## Lattice parameter b, formation energy and lattice parameter a for a set of crystals of space group P2/m that contain nitrogen

The lattice parameter b, formation energy and lattice parameter a of 9 crystals of space group P2/m that contain nitrogen are listed below. They were computed with VASP 6.6.1, using PBEsol. The mean atomic mass is not a result of the calculations. It follows from the formula.

```
crystal    b (Å)  formation energy (eV/atom)  mean atomic mass (u)  a (Å)
YSc5N6      3.21                      −2.024                  33.1  5.565
Hf5TaN6     3.16                      −1.837                  96.5  5.479
Sc3AlN4     3.10                      −1.828                  27.2  5.385
Hf3Ti3CN5   3.11                      −1.787                  63.4  5.350
Hf3Nb3CN5   3.15                      −1.496                  74.7  5.476
Ti2NbMoN4   3.01                      −1.387                  42.6  5.183
Nb2PNO      2.82                      −1.081                  49.4  5.368
ZrW2MoN4    2.88                      −0.759                  76.4  4.980
AlGa3InN5   3.02                      −0.302                  42.1  5.236
```

At the top of the range in lattice parameter b stands YSc5N6, with 3.21 Å. At the bottom stands Nb2PNO, with 2.82 Å. The table shows an inverse link. A larger lattice parameter b mostly comes with a lower formation energy. Hf3Nb3CN5 does not fit the pattern when set beside Sc3AlN4. Its lattice parameter b is larger (3.15 Å against 3.10 Å). Its formation energy is higher (−1.496 eV/atom against −1.828 eV/atom). Ti2NbMoN4 and AlGa3InN5 are close in lattice parameter b (3.01 Å, 3.02 Å). They differ clearly in formation energy (−1.387 eV/atom, −0.302 eV/atom). Among the crystals, 3 contain hafnium. Their mean lattice parameter b is 3.14 Å, against 3.01 Å for the rest.